# Effective hole mass and minimum direct gap for a set of crystals of space group I-4m2 that contain oxygen

The following values of effective hole mass and minimum direct gap were calculated for 9 crystals of space group I-4m2 that contain oxygen with r2SCAN, using VASP. All structures were relaxed with PBEsol before these calculations.

```
crystal    hole mass (mₑ)  minimum direct gap (eV)
ZrHfTi2O8            3.48                     4.02
ZrSi2GeO8            2.02                     2.17
ZrHf2SiO8            2.82                     4.90
ZrHfSi2O8            2.36                     5.73
LuNbSi2O8            2.35                     3.41
ZrHfGe2O8            2.42                     4.94
LaV2BiO8             1.58                     3.58
HfSi2SnO8            2.23                     3.57
MgCd4O5              0.37                     0.47
```

- The minimum direct gap ranges from 0.47 eV for MgCd4O5 to 5.73 eV for ZrHfSi2O8.
- The minimum direct gap is mostly larger where the effective hole mass is larger, though not in every case.
- The tendency does not hold for ZrHfTi2O8 and ZrHfSi2O8. The effective hole mass of ZrHfTi2O8 is larger, 3.48 mₑ against 2.36 mₑ, but its minimum direct gap, 4.02 eV, is smaller than that of ZrHfSi2O8, 5.73 eV.
- The 5 crystals that contain hafnium have a mean minimum direct gap of 4.63 eV, the others one of 2.41 eV.
- ZrHfSi2O8 and LuNbSi2O8 match closely in effective hole mass (2.36 mₑ, 2.35 mₑ) but not in minimum direct gap (5.73 eV, 3.41 eV).